UPET was used to calculate shear modulus, Poisson's ratio and formation energy at the PET-OMat-S level for 7 crystals of four elements, and the table reports the values obtained.

```
crystal      structure  shear modulus (GPa)  Poisson's ratio  formation energy (eV/atom)
Ti2Ta2VN5        P-6m2                199.1             0.22                      -1.317
NbCrMo2N4         P2/m                191.3             0.24                      -0.583
Zr2Hf4C5N           Cm                171.7             0.20                      -1.155
MgZn3Si4N8          P1                114.7             0.24                      -0.940
Zn5CdW2N8           P1                 55.4             0.31                      -0.242
Sr4Ca4Ge3Sn         Pm                 19.5             0.23                      -0.621
Li2In2SeS3          C2                 16.4             0.30                      -0.937
```

Formation energy ranges from -1.317 eV/atom for Ti2Ta2VN5 to -0.242 eV/atom for Zn5CdW2N8. Crystals with a higher Poisson's ratio mostly have a higher formation energy as well. MgZn3Si4N8 and Sr4Ca4Ge3Sn deviate from this tendency. MgZn3Si4N8 has the higher Poisson's ratio of the two (0.24 against 0.23), yet its formation energy is lower than that of Sr4Ca4Ge3Sn (-0.940 eV/atom against -0.621 eV/atom).

Synthesizability is outside the scope of these calculations, and some of the crystals exist only on paper.